Computed mean nearest-neighbour distance and formation energy for crystals of two elements

The table below lists the mean nearest-neighbour distance and formation energy of 12 crystals of two elements, as calculated with SevenNet-0 in SevenNet 0.13.0.

```
crystal  structure  mean nearest-neighbour distance (Å)  formation energy (eV/atom)
Si3N4        Fd-3m                                1.818                       -0.98
NbSi2       P6_422                                2.590                       -0.56
Cu2O      P4_32_12                                1.880                       -0.39
WN        P6_3/mmc                                2.194                       -0.23
Lu2Zn17       R-3m                                2.620                       -0.21
MoN      rock salt                                2.178                       -0.20
Cu5Pt3        P2/m                                2.612                       -0.16
Mn5Al2        R-3m                                2.424                       -0.13
FePt     CsCl type                                2.651                       -0.11
V3Ga          Cmmm                                2.529                       -0.08
WMo7         Im-3m                                2.747                       -0.01
Ag3Ru7       P-6m2                                2.670                        0.16
```

On the whole, where the formation energy was higher, the mean nearest-neighbour distance was larger too. This tendency did not hold for MoN and NbSi2. Although MoN had the higher formation energy (-0.20 eV/atom against -0.56 eV/atom), its mean nearest-neighbour distance of 2.178 Å was smaller than the 2.590 Å of NbSi2. In the comparison of Mn5Al2 with Lu2Zn17, the tendency did not hold either. Mn5Al2 reached the higher formation energy of the two (-0.13 eV/atom versus -0.21 eV/atom), yet its mean nearest-neighbour distance (2.424 Å) was smaller than that of Lu2Zn17 (2.620 Å). For the 3 crystals in the table that contain nitrogen, the formation energy averaged -0.47 eV/atom. The remaining crystals averaged -0.17 eV/atom. The highest formation energy in the table was that of Ag3Ru7 (0.16 eV/atom), and the lowest was that of Si3N4 (-0.98 eV/atom).